**On the band gap, lattice parameter a and density of crystals of space group P4mm**

Collected below are the band gap, lattice parameter a and density of 12 crystals of space group P4mm, obtained from AM05 calculations carried out with Quantum ESPRESSO. Unlike the other columns, the mean atomic mass requires no calculation, since it is fixed by the formula.

```
crystal   band gap (eV)   a (Å)  density (g/cm³)  mean atomic mass (u)
SnPbO3             1.07  4.0853              9.0                  74.8
PbZrO3             2.17  4.1219              7.9                  69.3
AgNbO3             1.43  3.9292              6.6                  49.8
BaTiO3             1.83  3.9655              6.0                  46.6
BaTiSe3            0.00  4.9907              5.6                  84.4
SrTiO3             1.87  3.8960              5.1                  36.7
CsNbO3             1.60  3.8223              5.1                  54.8
KNbO3              1.56  3.9679              4.6                  36.0
NaNbO3             1.70  3.9235              4.4                  32.8
BaTiS3             0.00  4.7622              4.3                  56.3
CaIn2Si2           0.00  4.3595              4.0                  65.2
LiNbO3             1.89  3.9025              3.9                  29.6
```

Where the mean atomic mass is higher, the lattice parameter a is usually larger too. A comparison of CsNbO3 with KNbO3 runs the other way. With 54.8 u against 36.0 u, the mean atomic mass of CsNbO3 is higher, while its lattice parameter a, 3.8223 Å against 3.9679 Å, is smaller. Along LiNbO3 3.9025 Å, NaNbO3 3.9235 Å, KNbO3 3.9679 Å, where only one element changes as one goes down its group, the lattice parameter a grows from each member to the next.